The table lists 7 crystals of the Cu3Au type that contain gold together with their density of states near the Fermi level, lattice parameter a and Fermi velocity, as calculated with r2SCAN in GPAW 26.7.0.

```
crystal  DOS within 0.2 eV of the Fermi level (states/eV per atom)  a (Å)  mean Fermi velocity (×10⁵ m/s)
AgAu3                                                         0.26   4.13                            10.8
InAu3                                                         0.29   4.20                            13.1
Au3Pd                                                         0.29   4.09                             9.1
AuPt3                                                         0.97   4.00                             4.3
Ni3Au                                                         1.39   3.68                             2.5
Ti3Au                                                         1.48   4.06                             1.9
V3Au                                                          1.66   3.87                             2.6
```

Of the crystals in the table, InAu3 has the largest lattice parameter a, at 4.20 Å, and Ni3Au the smallest, at 3.68 Å. As a rough rule here, the higher the Fermi velocity, the larger the lattice parameter a. The trend does not hold for V3Au compared with Ti3Au. With 2.6 ×10⁵ m/s against 1.9 ×10⁵ m/s, V3Au has the higher Fermi velocity, but its lattice parameter a of 3.87 Å is smaller than that of Ti3Au, which is 4.06 Å.